Maximum gap near the Fermi level and substitution energy across germanium-doped crystals

Each of the 9 germanium-doped crystals below appears with its maximum gap near the Fermi level and substitution energy. The values come from calculations with PBEsol in GPAW 26.7.0.

```
crystal   crystal structure                      defect  max. gap near the Fermi level (eV)  substitution energy (eV)
Al2AsP                  R3m  Ge-doped, cell of 28 atoms                                0.94                      1.97
AlInP2                  R3m  Ge-doped, cell of 28 atoms                                1.27                      1.92
SiSn            zinc blende  Ge-doped, cell of 32 atoms                                0.32                     −0.07
AlIn4P5                 I-4  Ge-doped, cell of 30 atoms                                0.90                      1.62
BaLiP                 P-62m  Ge-doped, cell of 27 atoms                                0.67                      1.82
Al2InAs3               C222  Ge-doped, cell of 24 atoms                                0.76                      1.54
AlCuTe2               I-42d  Ge-doped, cell of 32 atoms                                0.43                      1.38
Al6Sb5As                 Pm  Ge-doped, cell of 24 atoms                                0.69                      0.83
MgAl2S4                Pnma  Ge-doped, cell of 28 atoms                                1.73                      2.79
```

A larger maximum gap near the Fermi level usually goes with a higher substitution energy, although the trend is not strict. One exception involves Ge-doped Al2InAs3 and Ge-doped BaLiP. Although Ge-doped Al2InAs3 has the larger maximum gap near the Fermi level, with 0.76 eV against 0.67 eV, its substitution energy of 1.54 eV is lower than that of Ge-doped BaLiP, 1.82 eV. Ge-doped SiSn has the lowest substitution energy of the set and Ge-doped MgAl2S4 the highest, with −0.07 eV and 2.79 eV.

These energies describe neutral defects, for atoms exchanged with the pure elements.